The table lists the volume per atom, density and band gap of 13 crystals that contain arsenic, calculated with r2SCAN+D3(BJ)-ATM in the unnamed code.

```
crystal      structure  volume per atom (Å³)  density (g/cm³)  band gap (eV)
Ga7AsP6             Cm                  20.4              4.4          1.765
Al2Ga4As3P3         P1                  21.3              4.2          1.713
Ga2AsP           I-42d                  21.2              4.8          1.712
AlGaIn2AsP3         Cm                  23.2              4.4          1.344
CaInAsO         P6_3mc                  21.0              4.9          1.336
MgGeAs2          I-42d                  24.4              4.2          1.291
K4CdAsP            R3m                  36.4              2.4          1.106
AlGaIn4As6          Cm                  26.1              5.3          0.573
TaAsBr8           P2/m                  30.1              4.9          0.572
Ga3SbAs2         I-4m2                  24.4              5.5          0.530
ZnSnAsP            R3m                  23.6              5.1          0.280
Ca3Ag3AsP2       P-62c                  20.1              5.3          0.000
Nb2AsP            Imm2                  16.6              7.3          0.000
```

The density ranges from 2.4 g/cm³ for K4CdAsP to 7.3 g/cm³ for Nb2AsP. In most cases, a larger band gap goes with a lower density. The tendency does not hold for Ga2AsP and K4CdAsP. Although Ga2AsP has the larger band gap, 1.712 eV compared with 1.106 eV, its density of 4.8 g/cm³ is higher than the 2.4 g/cm³ of K4CdAsP.